For 10 films with (111) faces, the work function and density of states near the Fermi level were calculated with PBEsol using VASP, and the table gives the results. Structures come from a prior relaxation with PBE.

```json
[
  {"crystal": "Tl2WCl6(111)", "crystal structure": "Fm-3m", "film": "17.4 Å", "work function (eV)": 4.550, "DOS within 0.2 eV of the Fermi level (states/eV per atom)": 1.22},
  {"crystal": "ZrIr3(111)", "crystal structure": "–", "film": "9 Å, Ir at the surface", "work function (eV)": 4.848, "DOS within 0.2 eV of the Fermi level (states/eV per atom)": 1.13},
  {"crystal": "Fe(111)", "crystal structure": "bcc", "film": "4.1 Å", "work function (eV)": 3.952, "DOS within 0.2 eV of the Fermi level (states/eV per atom)": 1.03},
  {"crystal": "NbZn3(111)", "crystal structure": "Cu3Au type", "film": "9.1 Å", "work function (eV)": 4.275, "DOS within 0.2 eV of the Fermi level (states/eV per atom)": 0.70},
  {"crystal": "Zr2Cd3Ir3(111)", "crystal structure": "–", "film": "9 Å, Cd at the surface", "work function (eV)": 4.265, "DOS within 0.2 eV of the Fermi level (states/eV per atom)": 0.53},
  {"crystal": "CoSi2(111)", "crystal structure": "fluorite", "film": "12.4 Å", "work function (eV)": 5.064, "DOS within 0.2 eV of the Fermi level (states/eV per atom)": 0.53},
  {"crystal": "Cd2AgAu(111)", "crystal structure": "–", "film": "7 Å, Cd at the surface", "work function (eV)": 4.277, "DOS within 0.2 eV of the Fermi level (states/eV per atom)": 0.33},
  {"crystal": "Be2B(111)", "crystal structure": "–", "film": "11 Å, Be at the surface", "work function (eV)": 4.605, "DOS within 0.2 eV of the Fermi level (states/eV per atom)": 0.32},
  {"crystal": "Ag(111)", "crystal structure": "fcc", "film": "9.6 Å", "work function (eV)": 4.620, "DOS within 0.2 eV of the Fermi level (states/eV per atom)": 0.31},
  {"crystal": "Sr2CoH6(111)", "crystal structure": "Fm-3m", "film": "17.2 Å", "work function (eV)": 1.227, "DOS within 0.2 eV of the Fermi level (states/eV per atom)": 0.20}
]
```

CoSi2(111) has the largest work function, 5.064 eV, while Sr2CoH6(111) has the smallest, 1.227 eV. The work function and the density of states near the Fermi level vary here without an evident connection. Tl2WCl6(111) and Ag(111) match closely in work function (4.550 eV, 4.620 eV) yet not in density of states near the Fermi level (1.22 states/eV per atom, 0.31 states/eV per atom).